Crystals that contain zinc compared by density of states near the Fermi level and formation energy

For 17 crystals that contain zinc, the following table gives the density of states near the Fermi level and formation energy as calculated with LDA in CP2K.

| crystal | structure | DOS within 0.2 eV of the Fermi level (states/eV per atom) | formation energy (eV/atom) |
|---|---|---|---|
| ZrZn3 | Cu3Au type | 0.6 | -0.28 |
| ZnNiSb | half-Heusler | 0.4 | -0.19 |
| ZnCoAsBr | R3m | 0.4 | -0.14 |
| ZnTe2C | R3m | 0.3 | 0.78 |
| MgZnTe2 | R-3m | 0.3 | -0.44 |
| MgZn | CsCl type | 0.3 | -0.02 |
| ZnAg | WC type | 0.3 | -0.05 |
| ZnGaCu | Pmmm | 0.3 | 0.00 |
| Zn3Te2S | I4/mmm | 0.3 | -0.27 |
| ZnCu | CsCl type | 0.2 | -0.11 |
| ZnSiGe2Te2 | R3m | 0.2 | 0.04 |
| ZnSnS2 | P4/mmm | 0.2 | -0.45 |
| Zn2SnSeS2 | Imm2 | 0.2 | -0.48 |
| Zn2PCl | P-6m2 | 0.2 | -0.35 |
| Zn3P2 | Pn-3m | 0.1 | 0.02 |
| Zn2PH | P-6m2 | 0.1 | 0.12 |
| ZnCdO2 | P4/mmm | 0.1 | -1.09 |

In this table, the density of states near the Fermi level and the formation energy show no clear relation to each other. The formation energy ranges from -1.09 eV/atom for ZnCdO2 up to 0.78 eV/atom for ZnTe2C.